Here we look at 18 films that contain nickel. For each one, the table gives the work function, density of states near the Fermi level and surface energy, calculated with PBEsol using GPAW 26.7.0.

\begin{tabular}{lrrrrr}
\hline
crystal & crystal structure & film & work function (eV) & DOS within 0.2 eV of the Fermi level (states/eV per atom) & surface energy (J/m²) \\
\hline
FeNi(110) & P4/mmm & 6.9 Å & 4.7 & 1.22 & 2.68 \\
Ni2PdSb4(001) & C2/m & 5.3 Å & 4.4 & 0.37 & 0.38 \\
Al2NiPt(100) & P2\_1 & 9.5 Å & 4.6 & 0.38 & 1.79 \\
CoNiCu2(110) & Pmmm & 6.1 Å & 5.1 & 1.10 & 1.92 \\
Ni2Ge(010) & Pnma & 7.6 Å & 4.9 & 0.63 & 1.83 \\
GaNi2Bi(010) & Pmc2\_1 & 12.0 Å & 4.3 & 0.42 & 0.82 \\
Al4NiRu(11-20) & R-3m & 8.1 Å & 4.5 & 0.47 & 1.58 \\
CoNiSiGe(010) & P2\_1/m & 4.9 Å & 4.8 & 0.64 & 2.04 \\
AlNi(11-20) & P3m1 & 4.1 Å & 4.4 & 0.94 & 1.86 \\
NiAs2(100) & Pnnm & 9.3 Å & 4.8 & 0.33 & 1.47 \\
FeCo2Ni3(100) & C2/m & 6.0 Å & 5.1 & 1.16 & 2.36 \\
In2Ni3Au(100) & I4mm & 3.9 Å & 4.6 & 1.01 & 1.31 \\
Al2Ni(11-20) & CdI2 type & 5.6 Å & 4.4 & 0.62 & 1.61 \\
HfNi(001) & Cmcm & 12.0 Å & 4.1 & 0.76 & 2.26 \\
NiMo(110) & P4/mmm & 5.5 Å & 4.3 & 1.25 & 3.00 \\
Ni2AgSn(110) & Heusler & 6.5 Å & 4.8 & 0.74 & 1.36 \\
HfNi4W(100) & C2/m & 7.8 Å & 5.0 & 0.92 & 2.63 \\
FeNi4(100) & C2/m & 7.1 Å & 4.9 & 1.39 & 2.73 \\
\hline
\end{tabular}

The density of states near the Fermi level runs from 0.33 states/eV per atom for NiAs2(100) up to 1.39 states/eV per atom for FeNi4(100). As a general tendency, the density of states near the Fermi level is higher where the surface energy is higher. Here is one case that does not fit: the surface energy is 1.83 J/m² for Ni2Ge(010) and 1.31 J/m² for In2Ni3Au(100), while the density of states near the Fermi level is 0.63 states/eV per atom for Ni2Ge(010) and 1.01 states/eV per atom for In2Ni3Au(100), so Ni2Ge(010) has the lower density of states near the Fermi level of the two. The 3 crystals that contain iron have a mean density of states near the Fermi level of 1.26 states/eV per atom. For the others, the mean is 0.71 states/eV per atom.